**Crystals that contain indium, calculated shear modulus, maximum zone-centre phonon frequency without LO shift and mean nearest-neighbour distance**

This table holds calculated values of the shear modulus, maximum zone-centre phonon frequency without LO shift and mean nearest-neighbour distance for 13 crystals that contain indium. All calculations used PET-OMat-S and were run in UPET 0.3.1. Calculations of this kind do not show whether all of these crystals can be made, and some of them exist only on paper.

| crystal | shear modulus (GPa) | max. phonon at Γ, no LO shift (cm⁻¹) | mean nearest-neighbour distance (Å) |
|---|---|---|---|
| GaIn3Bi2Sb2 (Cm) | 16.4 | 183 | 2.823 |
| In4Sb2AsP (Pmm2) | 21.5 | 265 | 2.731 |
| GaIn4Sb3P2 (R3m) | 22.0 | 321 | 2.652 |
| Mn2InNi4Sb (R-3m) | 29.2 | 213 | 2.591 |
| InCoNi (P6_3/mmc) | 31.2 | 250 | 2.530 |
| NbInBi (Cc) | 38.0 | 207 | 2.916 |
| Al2Ga2InP5 (I-4m2) | 43.6 | 443 | 2.408 |
| ScInN2 (I-42d) | 45.4 | 587 | 2.132 |
| InFe6Si (R-3m) | 49.7 | 371 | 2.390 |
| AlGaIn3N5 (R3m) | 66.7 | 736 | 2.045 |
| Ga3In2N5 (R3m) | 76.6 | 665 | 2.015 |
| Sc2GaIn2N5 (C2/m) | 103.1 | 575 | 2.224 |
| Sc3In2N5 (I4/mmm) | 115.5 | 606 | 2.251 |

In most cases, the crystal with the higher maximum zone-centre phonon frequency without LO shift has the smaller mean nearest-neighbour distance. Compare In4Sb2AsP and Mn2InNi4Sb: In4Sb2AsP has a higher maximum zone-centre phonon frequency without LO shift, 265 cm⁻¹ against 213 cm⁻¹, and still its mean nearest-neighbour distance of 2.731 Å is larger than the 2.591 Å of Mn2InNi4Sb. The tendency also fails for GaIn4Sb3P2 and InCoNi. Although the maximum zone-centre phonon frequency without LO shift of GaIn4Sb3P2 (321 cm⁻¹) is higher than that of InCoNi (250 cm⁻¹), the mean nearest-neighbour distance of GaIn4Sb3P2 (2.652 Å) is larger than that of InCoNi (2.530 Å). At the top of the range in maximum zone-centre phonon frequency without LO shift sits AlGaIn3N5 with 736 cm⁻¹, and at the bottom GaIn3Bi2Sb2 with 183 cm⁻¹. If we take only the 5 crystals that contain nitrogen, the mean maximum zone-centre phonon frequency without LO shift is 634 cm⁻¹, compared with 282 cm⁻¹ for the remaining ones.